**Ionisation energy, electron affinity and band gap for a set of films with (11-20) faces**

Given: the ionisation energy, electron affinity and band gap of 9 films with (11-20) faces, as calculated with r2SCAN+D4 in the unnamed plane-wave code. The geometries come from an earlier relaxation with another method, PBEsol.

| crystal | crystal structure | film | ionisation energy (eV) | electron affinity (eV) | band gap (eV) |
|---|---|---|---|---|---|
| Na3I2Br(11-20) | P-6m2 | 6.5 Å | 6.2 | 1.94 | 4.23 |
| Al2O3(11-20) | R-3 | 7.2 Å | 7.6 | 3.29 | 4.28 |
| Zn2Hg3Te4Se(11-20) | R3m | 6.6 Å | 5.3 | 3.86 | 1.43 |
| GaInSb2(11-20) | R3m | 11.2 Å | 4.7 | 3.98 | 0.73 |
| Al2GaAs3(11-20) | P3m1 | 8.0 Å | 5.5 | 4.14 | 1.37 |
| ZnHgSeS(11-20) | P3m1 | 8.1 Å | 5.9 | 4.25 | 1.64 |
| In2AsP(11-20) | R3m | 6.3 Å | 5.3 | 4.52 | 0.74 |
| GaIn3N4(11-20) | R3m | 8.6 Å | 5.3 | 4.66 | 0.69 |
| InF3(11-20) | R-3c | 5.4 Å | 10.1 | 5.87 | 4.26 |

At 4.28 eV, the band gap of Al2O3(11-20) is the largest. At 0.69 eV, that of GaIn3N4(11-20) is the smallest. Where the ionisation energy is higher, the band gap tends to be larger as well. An exception: Al2GaAs3(11-20) has a higher ionisation energy than Zn2Hg3Te4Se(11-20) (5.5 eV against 5.3 eV), and still its band gap of 1.37 eV is smaller than that of Zn2Hg3Te4Se(11-20), 1.43 eV. Those that contain gallium, 3 in all, average 0.93 eV in band gap. The remaining crystals average 2.76 eV.